Effective electron mass, mean nearest-neighbour distance, density and band gap calculated for crystals that contain sulfur

We calculated the effective electron mass, mean nearest-neighbour distance, density and band gap of 9 crystals that contain sulfur with PBEsol in VASP. The table gives the values.

```json
[
  {"crystal": "K2Li2SeS", "structure": "Imma", "electron mass (mₑ)": 0.3, "mean nearest-neighbour distance (Å)": 2.7641, "density (g/cm³)": 2.50, "band gap (eV)": 2.82},
  {"crystal": "Cd4Te2SeS", "structure": "P-42m", "electron mass (mₑ)": 0.1, "mean nearest-neighbour distance (Å)": 2.6339, "density (g/cm³)": 5.61, "band gap (eV)": 0.42},
  {"crystal": "Bi4S3O3", "structure": "P2/m", "electron mass (mₑ)": 0.2, "mean nearest-neighbour distance (Å)": 2.4848, "density (g/cm³)": 8.05, "band gap (eV)": 0.33},
  {"crystal": "Mg5Cd3S8", "structure": "P3m1", "electron mass (mₑ)": 0.2, "mean nearest-neighbour distance (Å)": 2.4627, "density (g/cm³)": 3.17, "band gap (eV)": 1.73},
  {"crystal": "Zn2Cd3Se2S3", "structure": "R3m", "electron mass (mₑ)": 0.1, "mean nearest-neighbour distance (Å)": 2.4247, "density (g/cm³)": 5.04, "band gap (eV)": 1.04},
  {"crystal": "Ga2GeS", "structure": "I-42d", "electron mass (mₑ)": 0.1, "mean nearest-neighbour distance (Å)": 2.4166, "density (g/cm³)": 4.63, "band gap (eV)": 0.69},
  {"crystal": "ScBiSO2", "structure": "Cmcm", "electron mass (mₑ)": 0.5, "mean nearest-neighbour distance (Å)": 2.3015, "density (g/cm³)": 6.70, "band gap (eV)": 1.41},
  {"crystal": "Ag5S4NCl2", "structure": "Amm2", "electron mass (mₑ)": 0.3, "mean nearest-neighbour distance (Å)": 2.2044, "density (g/cm³)": 5.49, "band gap (eV)": 0.53},
  {"crystal": "Li2SeC2SN2", "structure": "Pm", "electron mass (mₑ)": 1.4, "mean nearest-neighbour distance (Å)": 1.4988, "density (g/cm³)": 1.70, "band gap (eV)": 4.03}
]
```

A higher density tended to go with a smaller band gap in this set. The tendency did not hold for ScBiSO2 and Ga2GeS. Although the density of ScBiSO2 was higher (6.70 g/cm³, compared with 4.63 g/cm³), its band gap came out larger (1.41 eV, compared with 0.69 eV). Bi4S3O3 gave the highest density of all the crystals listed (8.05 g/cm³), and Li2SeC2SN2 gave the lowest density (1.70 g/cm³).